The table lists the gap between filled and empty levels and defect formation energy of 13 sulfur vacancies in crystals that contain sulfur, calculated with PBE+D3(BJ) in Quantum ESPRESSO.

```json
[
  {"crystal": "Ga3InS4", "crystal structure": "P3m1", "defect": "S vacancy (site 3 of 4), cell of 31 atoms", "gap between filled and empty levels (eV)": 0.492, "defect formation energy (eV)": 3.256},
  {"crystal": "Ga4SeS3", "crystal structure": "P3m1", "defect": "S vacancy (site 2 of 3), cell of 31 atoms", "gap between filled and empty levels (eV)": 0.525, "defect formation energy (eV)": 3.228},
  {"crystal": "CuBiSCl2", "crystal structure": "Cmcm", "defect": "S vacancy, cell of 29 atoms", "gap between filled and empty levels (eV)": 0.578, "defect formation energy (eV)": 2.858},
  {"crystal": "In2SeS", "crystal structure": "R3m", "defect": "S vacancy, cell of 27 atoms", "gap between filled and empty levels (eV)": 0.638, "defect formation energy (eV)": 2.560},
  {"crystal": "InS", "crystal structure": "R3m", "defect": "S vacancy (site 1 of 2), cell of 27 atoms", "gap between filled and empty levels (eV)": 0.911, "defect formation energy (eV)": 2.351},
  {"crystal": "Sb2S3", "crystal structure": "R-3m", "defect": "S vacancy (6-fold site), cell of 34 atoms", "gap between filled and empty levels (eV)": 0.000, "defect formation energy (eV)": 1.967},
  {"crystal": "Bi2Sb2Te3S3", "crystal structure": "R3m", "defect": "S vacancy (site 3 of 3), cell of 29 atoms", "gap between filled and empty levels (eV)": 0.284, "defect formation energy (eV)": 1.880},
  {"crystal": "Sn2SeS3", "crystal structure": "P3m1", "defect": "S vacancy (site 1 of 3), cell of 23 atoms", "gap between filled and empty levels (eV)": 0.417, "defect formation energy (eV)": 1.829},
  {"crystal": "BiSCl", "crystal structure": "Pnma", "defect": "S vacancy, cell of 23 atoms", "gap between filled and empty levels (eV)": 1.546, "defect formation energy (eV)": 1.737},
  {"crystal": "Sn4Se3S5", "crystal structure": "Pm", "defect": "S vacancy (site 5 of 5), cell of 23 atoms", "gap between filled and empty levels (eV)": 0.383, "defect formation energy (eV)": 1.733},
  {"crystal": "SiSnSe2S2", "crystal structure": "Pm", "defect": "S vacancy (next to 1 Si and 2 Sn), cell of 23 atoms", "gap between filled and empty levels (eV)": 0.387, "defect formation energy (eV)": 1.630},
  {"crystal": "Sn2Se3S", "crystal structure": "P3m1", "defect": "S vacancy, cell of 23 atoms", "gap between filled and empty levels (eV)": 0.321, "defect formation energy (eV)": 1.608},
  {"crystal": "ZnIn2S4", "crystal structure": "R3m", "defect": "S vacancy (next to 4 In), cell of 27 atoms", "gap between filled and empty levels (eV)": 0.803, "defect formation energy (eV)": 1.595}
]
```

In this table, the gap between filled and empty levels and the defect formation energy vary largely independently of each other.

Energies are given for neutral defects, with the pure elements as the source and sink of exchanged atoms.